Calculated shear modulus and elastic constant C12 for a set of crystals that contain carbon

Calculations with PET-OMAD-S in UPET provided the shear modulus and elastic constant C12 of the 14 crystals that contain carbon collected in the following table.

<table>
<tr><th>crystal</th><th>structure</th><th>shear modulus (GPa)</th><th>C12 (GPa)</th></tr>
<tr><td>HfTaCN</td><td>P4/mmm</td><td>152.37</td><td>245</td></tr>
<tr><td>WMoC</td><td>P3m1</td><td>112.51</td><td>186</td></tr>
<tr><td>TiTa5C6</td><td>P-3m1</td><td>160.68</td><td>168</td></tr>
<tr><td>Ti2Ta2VC5</td><td>R-3m</td><td>172.13</td><td>149</td></tr>
<tr><td>NbGaC2</td><td>P3m1</td><td>46.73</td><td>142</td></tr>
<tr><td>Hf6NbC4N3</td><td>R3m</td><td>161.03</td><td>131</td></tr>
<tr><td>TaSi5C6</td><td>R3</td><td>127.03</td><td>130</td></tr>
<tr><td>Ta2Nb2BC</td><td>P-3m1</td><td>80.66</td><td>111</td></tr>
<tr><td>Ga4C3</td><td>R-3m</td><td>89.48</td><td>110</td></tr>
<tr><td>TiTa2MoC2</td><td>P3m1</td><td>87.40</td><td>108</td></tr>
<tr><td>Zr8C7N</td><td>Fm-3m</td><td>147.26</td><td>89</td></tr>
<tr><td>Si2Ge2SnC</td><td>I-4m2</td><td>31.16</td><td>77</td></tr>
<tr><td>GeSn2Pb4C</td><td>P-4m2</td><td>11.57</td><td>38</td></tr>
<tr><td>TlCN2</td><td>P6_3/mmc</td><td>13.25</td><td>33</td></tr>
</table>

The values of the shear modulus span the interval between 11.57 GPa, found for GeSn2Pb4C, and 172.13 GPa, found for Ti2Ta2VC5. A higher shear modulus is, for the most part, accompanied by a higher elastic constant C12.

Zr8C7N and NbGaC2 do not follow the tendency. The shear modulus is 147.26 GPa for Zr8C7N and 46.73 GPa for NbGaC2, so higher for Zr8C7N, while the elastic constant C12 of Zr8C7N (89 GPa) is lower than that of NbGaC2 (142 GPa). Taken as a group, the 6 crystals that contain tantalum reach a mean shear modulus of 130.05 GPa. The mean for the rest of the table is 76.62 GPa.